Crystals with the cubic Laves structure: electron mean free path at 300 K, shear modulus and Drude plasma energy

The table below lists the electron mean free path at 300 K, shear modulus and Drude plasma energy of 15 crystals with the cubic Laves structure. I calculated all values with PBEsol in the unnamed plane-wave code.

```
crystal	electron mean free path at 300 K (nm)	shear modulus (GPa)	Drude plasma energy (eV)
TaV2	1.6	40.01	3.451
YAl2	6.2	63.60	3.500
LaMg2	2.7	18.53	3.512
LaRh2	6.8	51.03	3.607
NbZn2	8.9	97.13	3.662
LaAl2	4.1	48.32	3.726
ScAl2	8.2	74.55	3.983
ZrZn2	1.8	58.97	4.048
LuAl2	6.7	68.27	4.160
TaNb2	5.7	62.60	4.365
V2Mo	6.6	81.02	4.395
V2W	8.6	100.39	4.479
HfW2	15.2	97.13	4.738
SrAl2	7.8	39.90	5.185
HfMo2	10.2	72.38	5.186
```

The highest shear modulus in the table belongs to V2W (100.39 GPa), the lowest to LaMg2 (18.53 GPa). Crystals with a higher shear modulus mostly have a longer electron mean free path at 300 K as well. There are exceptions, such as TaNb2 and SrAl2: TaNb2 has the higher shear modulus (62.60 GPa against 39.90 GPa), yet its electron mean free path at 300 K is shorter (5.7 nm against 7.8 nm). The same happens with YAl2 and LaRh2. Although the shear modulus of YAl2 is higher than that of LaRh2 (63.60 GPa and 51.03 GPa), the electron mean free path at 300 K of YAl2 is shorter: 6.2 nm compared with 6.8 nm.